Minimum optical phonon frequency and shear modulus across crystals that contain silicon

Minimum optical phonon frequency and shear modulus, calculated with PET-OMat-S in UPET 0.3.1, for 9 crystals that contain silicon. Values are below.

| crystal | min. optical phonon at Γ (cm⁻¹) | shear modulus (GPa) |
|---|---|---|
| LaSi6 (Cmcm) | 38.2 | 40.6 |
| PdPt5Si3 (C2) | 79.3 | 48.2 |
| Ti4Nb4Si5Ge3 (Pm) | 27.3 | 53.3 |
| NbCo4Ni3Si4 (Pm) | 66.3 | 59.8 |
| TiTaSi2 (Pmmm) | −58.5 | 69.0 |
| Zr2Ni2IrRuSi4 (C222) | 81.6 | 77.0 |
| VSiC2 (R3m) | 164.8 | 84.2 |
| Ta3Si2Ge4 (C2) | 89.5 | 102.7 |
| V6AlSiC4 (P-6m2) | 87.7 | 141.9 |

For minimum optical phonon frequency, VSiC2 is at the top with 164.8 cm⁻¹ and TiTaSi2 at the bottom with −58.5 cm⁻¹. Trend: higher shear modulus, higher minimum optical phonon frequency. It holds for most rows, not all. TiTaSi2 and PdPt5Si3 go against this. Shear modulus: 69.0 GPa for TiTaSi2, 48.2 GPa for PdPt5Si3. Minimum optical phonon frequency: −58.5 cm⁻¹ for TiTaSi2, 79.3 cm⁻¹ for PdPt5Si3. So TiTaSi2 has the higher shear modulus but the lower minimum optical phonon frequency.

Reading the phonon table: negative entries mark imaginary frequencies. Where one appears, the structure is not stable in this form.